### Results for point defects in crystals that contain sulfur: defect formation energy and density of states near the Fermi level

The table lists the defect formation energy and density of states near the Fermi level of 16 point defects in crystals that contain sulfur, calculated with r2SCAN+D3(BJ) in VASP.

```
crystal     crystal structure                                                      defect  defect formation energy (eV)  DOS within 0.4 eV of the Fermi level (states/eV per atom)
TiMoSe2S2                P3m1                            F interstitial, cell of 25 atoms                         −2.51                                                      0.212
TiS2                CdI2 type                           Ti interstitial, cell of 28 atoms                         −2.98                                                      0.394
TaWSe3S                  P3m1                          Se-on-S antisite, cell of 24 atoms                          0.39                                                      0.336
TaNb3Se4S4               P3m1                            S interstitial, cell of 37 atoms                          1.73                                                      0.574
ZrTaS4                   P2/m         S vacancy (next to 1 Ta and 2 Zr), cell of 23 atoms                          3.65                                                      0.413
Hf3TaSe6S2               P2/m                          Se-on-S antisite, cell of 36 atoms                          0.49                                                      0.293
TaWSeS3                  P3m1                   S vacancy (site 2 of 6), cell of 35 atoms                          3.94                                                      0.361
HfNbS4                  P-3m1                         Hf-on-Nb antisite, cell of 24 atoms                         −1.86                                                      0.282
NbWS4                   P-6m2                                Nb vacancy, cell of 23 atoms                          6.01                                                      0.267
NbWMo2S8                   Cm                   S vacancy (site 3 of 8), cell of 23 atoms                          3.71                                                      0.273
Zr3PtTe4S4                 Pm                   S vacancy (site 3 of 4), cell of 23 atoms                          4.14                                                      0.290
NbW3S8                   Pmm2                   S vacancy (site 3 of 4), cell of 23 atoms                          3.36                                                      0.202
TaMoTeS3                 P3m1                                Ta vacancy, cell of 23 atoms                          5.84                                                      0.358
PtSeS                    P3m1            S-on-Se antisite (site 2 of 4), cell of 36 atoms                         −0.15                                                      0.117
NbMoSe2S2                P3m1                  Se vacancy (site 1 of 4), cell of 35 atoms                          3.23                                                      0.426
Hf2TeSe2S                P3m1  S-on-Hf antisite (next to 3 Se and 3 Te), cell of 24 atoms                          4.55                                                      0.115
```

The density of states near the Fermi level and the defect formation energy vary here without an evident connection.

Only neutral defects are considered. Atoms are exchanged with the pure elements in the energies given.